Substitution energy, distance to the site's neighbours and change in volume per atom of point defects in crystals that contain sulfur, calculated values

The table below gives the substitution energy, distance to the site's neighbours and change in volume per atom of 14 point defects in crystals that contain sulfur, all calculated with MACE-MPA-0 in MACE 0.3.16.

```
crystal     crystal structure                      defect  substitution energy (eV)  mean distance to neighbours (Å)  change in volume (%)
SrLiSbS3               P2_1/c  Co-doped, cell of 24 atoms                      2.76                           2.3448                  -2.2
Sn2SeS3                  Imm2   P-doped, cell of 24 atoms                      1.65                           2.5612                   0.9
MnS                      R-3m   N-doped, cell of 28 atoms                      1.51                           2.2050                  -4.0
ZnCd3Te2S2               Cmm2  Cu-doped, cell of 32 atoms                      0.97                           2.4888                  -0.3
ZrSnSe2S2                  Cc  Sb-doped, cell of 24 atoms                      0.49                           2.7217                   0.8
AlGaTeS2                 Imm2   I-doped, cell of 30 atoms                      0.45                           2.7481                   0.6
Ca2ZrHfS6                  R3  Se-doped, cell of 30 atoms                      0.29                           2.8382                   0.9
PdS                    P4_2/m  Cl-doped, cell of 32 atoms                      0.26                           2.4643                   0.4
AlAgS2                  I-42d  Cu-doped, cell of 32 atoms                      0.05                           2.4076                  -1.8
Mg4Se3S                 Pm-3m  Cl-doped, cell of 32 atoms                     -0.05                           2.8611                   0.6
ZnCd2S3                  P3m1  Al-doped, cell of 36 atoms                     -0.25                           2.3327                  -0.4
Sb4Te4SeS                  P1   I-doped, cell of 30 atoms                     -0.34                           3.2971                   3.2
Ti4BS2N                 P-3m1   O-doped, cell of 32 atoms                     -1.15                           2.1968                   0.5
Sn4Se3S5                  R3m  Nb-doped, cell of 24 atoms                     -1.30                           2.5682                  -0.8
```

- There is a tendency for the change in volume per atom to be larger in crystals whose distance to the site's neighbours is larger.
- Not every pair follows the tendency. Cu-doped AlAgS2 has a larger distance to the site's neighbours than O-doped Ti4BS2N (2.4076 Å against 2.1968 Å), yet its change in volume per atom of -1.8 % is smaller than the 0.5 % of O-doped Ti4BS2N.
- Likewise, the distance to the site's neighbours of I-doped AlGaTeS2 is larger than that of P-doped Sn2SeS3 (2.7481 Å and 2.5612 Å), yet its change in volume per atom is smaller, with 0.6 % for I-doped AlGaTeS2 and 0.9 % for P-doped Sn2SeS3.